Volume per atom and formation energy of crystals that contain vanadium

The table lists volume per atom and formation energy for 13 crystals that contain vanadium, calculated with r2SCAN in VASP. Mean atomic mass is fixed by the formula and is not a calculated quantity. Calculations of this kind do not determine which crystals can be made. Some of those listed exist only on paper.

```
crystal              volume per atom (Å³)  mean atomic mass (u)  formation energy (eV/atom)
TiVCN (R3m)                         9.288                 31.21                      −1.230
VMn3Al2B4 (Cm)                      9.152                 31.30                      −0.426
TaVRu2O8 (Cmm2)                    10.568                 46.84                      −2.098
TaV3C4 (Pm-3m)                      9.617                 47.73                      −0.579
ZrVN2 (P4/mmm)                     10.938                 42.55                      −1.571
TaNbVN3 (P3m1)                     10.138                 61.14                      −1.094
Cs2CaV4O12 (P4/mmm)                17.713                 36.93                      −2.706
VH (rock salt)                      7.564                 25.98                      −0.193
LiV4BiO12 (P-1)                    11.860                 33.98                      −2.383
Ti2V2Si3Ge (Pm)                    14.194                 44.31                      −0.526
TiVB2 (C2/m)                        9.757                 30.11                      −0.876
TaVMoO8 (Cm)                       13.356                 41.44                      −2.523
Nb5VN6 (P-6)                       11.091                 49.96                      −1.328
```

The table shows a tendency toward a smaller volume per atom in crystals with a higher formation energy. Compare Ti2V2Si3Ge and TaVRu2O8: formation energy −0.526 eV/atom against −2.098 eV/atom, volume per atom 14.194 Å³ against 10.568 Å³. Here the higher formation energy comes with a volume per atom that is larger.